## Computed elastic constant C33, elastic constant C44 and Poisson's ratio in crystals that contain indium

For this exercise I calculated the elastic constant C33, elastic constant C44 and Poisson's ratio of 14 crystals that contain indium with MACE-MPA-0+D3(BJ), running MACE, and collected the results in the table below. The mean atomic mass column is taken from the formula, not from the calculations.

```
crystal      structure  mean atomic mass (u)  C33 (GPa)  C44 (GPa)  Poisson's ratio
ScInN2             R3m                 46.95      191.2       35.0             0.35
InAs          wurtzite                 94.87      112.0       19.4             0.33
GaInO3             R-3                 46.51      277.2       70.4             0.32
Ga2In2Sb3As        R3m                101.16       94.1       18.6             0.32
Al2GaIn4P7         R3m                 57.13      149.6       29.8             0.31
Al2Ga2InSb5        R3m                 91.70       99.7       19.7             0.31
GaIn3Te2S2        P3m1                 91.69       37.8        6.0             0.31
YInCO           P6_3mc                 57.93      166.8       40.7             0.30
Sc2GaInO6          R-3                 37.04      191.4       54.0             0.29
Y2AlIn2N5         R-3m                 50.45      343.5       91.1             0.29
GaInTeSe         P-6m2                 97.78       48.1       10.5             0.28
In8Se7S           P3m1                 93.96       38.1        9.4             0.27
In4SeS3            R3m                 79.30       52.4       12.6             0.25
GaInS2            P3m1                 62.17       58.8       10.2             0.23
```

A higher elastic constant C33 tends to come with a higher elastic constant C44 here, although the pattern is not strict. Not every pair fits. The elastic constant C44 of ScInN2 is lower than that of YInCO (35.0 GPa against 40.7 GPa), although the elastic constant C33 of ScInN2 is higher (191.2 GPa against 166.8 GPa). The 3 crystals that contain oxygen have a mean elastic constant C44 of 55.0 GPa. For the others the mean is 23.8 GPa.